Table of effective electron mass, mean nearest-neighbour distance and formation energy for crystals of space group P3m1

This table gives the effective electron mass, mean nearest-neighbour distance and formation energy of 11 crystals of space group P3m1. The values are results of calculations with PBEsol+D3(BJ) in SIESTA.

```
crystal     electron mass (mₑ)  mean nearest-neighbour distance (Å)  formation energy (eV/atom)
Zn3Pb3Te5S               0.465                                 2.73                       −0.12
CdPbTe2                  0.295                                 2.86                       −0.07
Mg2ZnCdO4                0.223                                 1.99                       −2.00
Mg3Zn3Te5S               0.139                                 2.60                       −0.55
MgZnSe2                  0.137                                 2.48                       −0.84
Zn3TeS2                  0.135                                 2.36                       −0.55
Mg2ZnCdSe4               0.131                                 2.52                       −0.83
Zn3Cd3Te5S               0.099                                 2.61                       −0.24
AlIn5P6                  0.094                                 2.49                       −0.18
ZnCdAsI                  0.085                                 2.57                       −0.23
In4Se3S                  0.072                                 2.62                       −0.50
```

The mean nearest-neighbour distance spans a range from 1.99 Å for Mg2ZnCdO4 to 2.86 Å for CdPbTe2. A trend is visible. Crystals with a larger mean nearest-neighbour distance mostly show a higher formation energy. Not every pair follows this. Mg3Zn3Te5S has a mean nearest-neighbour distance of 2.60 Å, and AlIn5P6 one of 2.49 Å. The formation energy of Mg3Zn3Te5S is lower, however, at −0.55 eV/atom compared with −0.18 eV/atom.